### On the estimated Vickers hardness, mean nearest-neighbour distance and bulk modulus of crystals that contain indium

This table collects calculated values of estimated Vickers hardness, mean nearest-neighbour distance and bulk modulus for 14 crystals that contain indium. The calculations used PET-OMAD-S as implemented in UPET 0.3.1.

```
crystal        structure  estimated Vickers hardness (GPa)  mean nearest-neighbour distance (Å)  bulk modulus (GPa)
AlGa2In2N5          C222                              11.3                                1.990                 161
Al3InP4            P-43m                               5.7                                2.395                  78
AlGaIn2AsP3           Cm                               5.0                                2.417                  69
AlGaIn4Sb2P4          Cm                               4.3                                2.469                  59
In3AsP2           Cmc2_1                               4.2                                2.560                  61
AlIn2As3            P3m1                               4.1                                2.543                  57
Ga2In2SbAs3         Pmm2                               4.0                                2.537                  54
GaIn4As5           I-4m2                               3.9                                2.590                  54
Al2InSbAs2          P3m1                               3.8                                2.542                  54
Al2Ga5In3Sb10         Pm                               3.6                                2.672                  47
In3BSb4            P-43m                               3.4                                2.515                  52
AlIn3Sb3P           P3m1                               3.3                                2.665                  47
AlIn3Sb4           P-43m                               3.3                                2.735                  42
InSb            wurtzite                               2.9                                2.820                  45
```

The estimated Vickers hardness broadly follows the bulk modulus. Compare In3AsP2 with AlGaIn4Sb2P4. The bulk modulus is 61 GPa for In3AsP2 and 59 GPa for AlGaIn4Sb2P4. The estimated Vickers hardness, however, is 4.2 GPa for In3AsP2 and 4.3 GPa for AlGaIn4Sb2P4, so it is lower for In3AsP2. Of the crystals in the table, 8 contain antimony. Their bulk modulus averages 50 GPa, against 80 GPa for the others. At 161 GPa, the bulk modulus of AlGa2In2N5 is the highest in the table. At the other end stands AlIn3Sb4, with 42 GPa.